Listed below are the ionisation energy, electron affinity and band gap of 17 single layers, as calculated with HSE06 using VASP. The geometries were not relaxed in these calculations but had been optimized earlier with r2SCAN.

| crystal | ionisation energy (eV) | electron affinity (eV) | band gap (eV) |
|---|---|---|---|
| HfTeS | 5.268 | 4.7 | 0.587 |
| PbSb2Te4 | 5.433 | 4.3 | 1.128 |
| W2Te3S | 5.109 | 3.6 | 1.476 |
| Zr2TeSeS2 | 5.745 | 5.1 | 0.631 |
| CoCl2 | 8.103 | 4.0 | 4.133 |
| HfPt2SnS8 | 6.934 | 5.0 | 1.950 |
| MgO | 5.987 | 1.7 | 4.279 |
| CrClO | 7.663 | 4.3 | 3.401 |
| CaMg2Cl6 | 9.198 | 2.1 | 7.104 |
| Bi2Sb4Te9 | 5.437 | 4.4 | 1.075 |
| Bi5SbTe2Se7 | 6.109 | 4.9 | 1.232 |
| Zn3CdBr8 | 7.879 | 3.1 | 4.731 |
| HfTe2 | 4.969 | 4.6 | 0.335 |
| Mg2ZnCl6 | 8.923 | 2.5 | 6.458 |
| ThTe3 | 6.000 | 4.6 | 1.430 |
| GaIn3Te4 | 5.799 | 3.8 | 1.992 |
| HfSn2S6 | 7.273 | 5.4 | 1.904 |

Where the ionisation energy is higher, the band gap is mostly larger too. Counter to this tendency, the band gap of Zr2TeSeS2 (0.631 eV) is smaller than that of W2Te3S (1.476 eV), even though the ionisation energy of Zr2TeSeS2 is higher (5.745 eV vs 5.109 eV).

Comparable values of the ionisation energy are obtained for MgO and ThTe3 (5.987 eV and 6.000 eV). Their band gaps, however, are clearly different: 4.279 eV for MgO and 1.430 eV for ThTe3. A mean ionisation energy of 8.472 eV is obtained for the 4 crystals that contain chlorine, compared with 5.996 eV for the rest. With 9.198 eV, CaMg2Cl6 has the highest ionisation energy of all crystals in the table, whereas the ionisation energy of HfTe2 is lowest, at 4.969 eV.